# Table of lattice parameter c and mean nearest-neighbour distance for crystals of space group P-4m2 that contain nitrogen

The table below lists the lattice parameter c and mean nearest-neighbour distance of 7 crystals of space group P-4m2 that contain nitrogen, calculated with revPBE in SIESTA 5.4.2. The column with the mean atomic mass was not calculated in the simulations but taken from the formula of each crystal.

```
crystal,c (Å),mean atomic mass (u),mean nearest-neighbour distance (Å)
ZrHfN2F2,5.221,56.0,2.2556
HfMoN2F2,5.150,56.7,2.1857
HfTiN2F2,5.121,48.7,2.1225
Al2PN,4.956,24.7,2.0886
ScInN2,4.952,46.9,2.1471
InAlN2,4.788,42.5,2.0035
InBN2,4.724,38.4,1.8058
```

On the whole, the lattice parameter c rises with the mean nearest-neighbour distance: where the mean nearest-neighbour distance is larger, the lattice parameter c is mostly larger too. ScInN2 and HfTiN2F2 go against this tendency. The mean nearest-neighbour distance is 2.1471 Å for ScInN2 and 2.1225 Å for HfTiN2F2, so it is larger for ScInN2, but the lattice parameter c of ScInN2 is smaller: 4.952 Å compared with 5.121 Å.

The 3 crystals that contain fluorine have a mean lattice parameter c of 5.164 Å, the others one of 4.855 Å. With 5.221 Å, the lattice parameter c of ZrHfN2F2 is the largest in this table. The lattice parameter c of InBN2, 4.724 Å, is the smallest.